Crystals of two elements: volumes per atom

For 16 crystals of two elements we compute the volumes per atom with PBE+D4, using VASP 6.6.1, and collect the results in the table below. The column of mean atomic masses follows from the formulas and owes nothing to the calculations.

| crystal | structure | volume per atom (Å³) | mean atomic mass (u) |
|---|---|---|---|
| BN | Fmm2 | 8.92 | 12.4 |
| BN | P6_3/mmc | 8.84 | 12.4 |
| SiO2 | rutile | 7.89 | 20.0 |
| SiO2 | P4_12_12 | 13.48 | 20.0 |
| MnO | rock salt | 10.63 | 35.5 |
| ZrS2 | CdI2 type | 22.32 | 51.8 |
| ZrN | rock salt | 11.93 | 52.6 |
| HfB2 | P6/mmm | 9.71 | 66.7 |
| HfO2 | P4_2/nmc | 11.03 | 70.2 |
| RbBr | CsCl type | 35.52 | 82.7 |
| NbAs | I4_1md | 17.32 | 83.9 |
| MnSb | NiAs type | 19.13 | 88.3 |
| TiTe2 | CdI2 type | 25.71 | 101.0 |
| In3Se | Cu3Au type | 26.02 | 105.9 |
| CdTe | zinc blende | 34.65 | 120.0 |
| ZnAu | CsCl type | 15.58 | 131.2 |

- Crystals with a larger volume per atom mostly have a higher mean atomic mass as well.
- RbBr and ZnAu depart from the trend. With a volume per atom of 35.52 Å³, RbBr exceeds ZnAu (15.58 Å³), yet the mean atomic mass of RbBr, 82.7 u, is lower than that of ZnAu, 131.2 u.
- The 3 crystals that contain boron have a mean volume per atom of 9.16 Å³, the others one of 19.32 Å³.